### Table of band gaps for crystals of two elements

Listed are 10 crystals of two elements with their band gaps, as calculated with PBE+D3 in GPAW 26.7.0. All structures are those obtained by prior relaxation with PBE. The mean atomic mass follows directly from the composition and is not a result of the calculations.

| crystal | structure | mean atomic mass (u) | band gap (eV) |
|---|---|---|---|
| Sn3As4 | P6_3/m | 93.69 | 0.000 |
| BaSi | Cmcm | 82.71 | 0.000 |
| CuSe | NiAs type | 71.26 | 0.000 |
| HgTe | P3_221 | 164.09 | 0.582 |
| GeO2 | Pbcn | 34.88 | 1.280 |
| Ga2O3 | C2/m | 37.49 | 1.966 |
| AlH3 | R-3c | 7.50 | 2.175 |
| SiC | P6_3mc | 20.05 | 2.278 |
| Si3N4 | Fd-3m | 20.04 | 3.326 |
| SiO2 | rutile | 20.03 | 5.079 |

The 4 crystals that contain silicon have a mean band gap of 2.671 eV, the others one of 1.000 eV. Band gap and mean atomic mass tend to move in opposite directions, a larger band gap mostly going with a lower mean atomic mass. HgTe departs from this: its band gap is larger than that of BaSi (0.582 eV against 0.000 eV), yet its mean atomic mass is higher (164.09 u against 82.71 u). Si3N4 and AlH3 also depart from the tendency: Si3N4 has the larger band gap (3.326 eV against 2.175 eV), yet its mean atomic mass is higher (20.04 u against 7.50 u).